Table: ionisation energy, electron affinity and band gap for films that contain aluminium

This page gives calculated ionisation energy, electron affinity and band gap for 17 films that contain aluminium. The calculations were done in Quantum ESPRESSO at the PBE level.

| crystal | crystal structure | film | ionisation energy (eV) | electron affinity (eV) | band gap (eV) |
|---|---|---|---|---|---|
| Sc2Al5N7(11-20) | – | 11 Å, Sc at the surface | 3.761 | 1.7 | 2.0 |
| KAlClF3(100) | – | 7 Å, Cl at the surface | 7.789 | 2.7 | 5.1 |
| AlN(10-10) | – | 14 Å, Al at the surface | 5.632 | 2.9 | 2.7 |
| Li2AlGaO4(010) | C2/m | 4.3 Å | 5.342 | 3.4 | 1.9 |
| AlP(0001) | R-3m | 6.6 Å | 5.585 | 3.4 | 2.2 |
| GaAlN2(010) | Cm | 6.3 Å | 5.852 | 3.6 | 2.2 |
| Al4InSb5(11-20) | R3m | 8.9 Å | 4.811 | 4.0 | 0.8 |
| Al2InSbP2(010) | – | 12 Å, Sb at the surface | 4.431 | 4.1 | 0.3 |
| Al2SbP(11-20) | R3m | 12.4 Å | 4.879 | 4.2 | 0.6 |
| AlAs(110) | zinc blende | 16.2 Å | 5.306 | 4.3 | 1.0 |
| InAlN2(11-20) | R3m | 10.0 Å | 5.170 | 4.3 | 0.8 |
| AlGaO3(10-11) | R-3 | 16.3 Å | 7.039 | 4.5 | 2.5 |
| AlGa3Sb2As2(11-20) | P3m1 | 6.3 Å | 5.022 | 4.5 | 0.5 |
| Al2CO(100) | Ima2 | 7.9 Å | 4.860 | 4.5 | 0.3 |
| Al5As2P3(100) | Imm2 | 5.9 Å | 5.431 | 5.1 | 0.3 |
| Al2GaP3(010) | Cc | 5.8 Å | 5.585 | 5.1 | 0.5 |
| AlIn2Cu3O6(100) | C2/m | 7.1 Å | 5.590 | 5.4 | 0.2 |

On the whole, the electron affinity and the band gap move in opposite directions: a larger electron affinity tends to come with a smaller band gap. AlGaO3(10-11) and Al4InSb5(11-20) go the other way. Although the electron affinity of AlGaO3(10-11) (4.5 eV) is larger than that of Al4InSb5(11-20) (4.0 eV), the band gap of AlGaO3(10-11) (2.5 eV) is larger than that of Al4InSb5(11-20) (0.8 eV). Of all crystals in the table, AlIn2Cu3O6(100) has the largest electron affinity (5.4 eV) and Sc2Al5N7(11-20) the smallest electron affinity (1.7 eV).